## Crystals that contain sulfur: band gaps

For 9 crystals that contain sulfur, the band gaps were calculated with LDA using VASP 6.6.1, and the results are collected in the table below. Before these calculations, all structures were relaxed using PBEsol. The mean atomic mass is not a result of the calculations. It follows directly from the chemical formula. With LDA, calculated band gaps generally come out smaller than those measured.

| crystal | mean atomic mass (u) | band gap (eV) |
|---|---|---|
| ZnH4SN2 (P2_1) | 16.2 | 2.96 |
| Li8TeS3 (Pm-3m) | 23.3 | 2.33 |
| Na4SnS4 (P-42_1c) | 37.7 | 1.94 |
| ZrHfS4 (P-4m2) | 66.3 | 0.61 |
| Ca2ZrHfS6 (Pmc2_1) | 54.2 | 0.39 |
| NbVS4 (Cmmm) | 45.3 | 0.00 |
| Co3Sn2S2 (R-3m) | 68.3 | 0.00 |
| Cr2CdS4 (spinel) | 49.2 | 0.00 |
| PtTeS (Cm) | 118.2 | 0.00 |

As the mean atomic mass becomes higher, the band gap mostly becomes smaller, with some exceptions. ZrHfS4 and NbVS4 go against this tendency. The mean atomic mass is higher for ZrHfS4 (66.3 u) than for NbVS4 (45.3 u), whereas the band gap of ZrHfS4, 0.61 eV, is larger than that of NbVS4, 0.00 eV.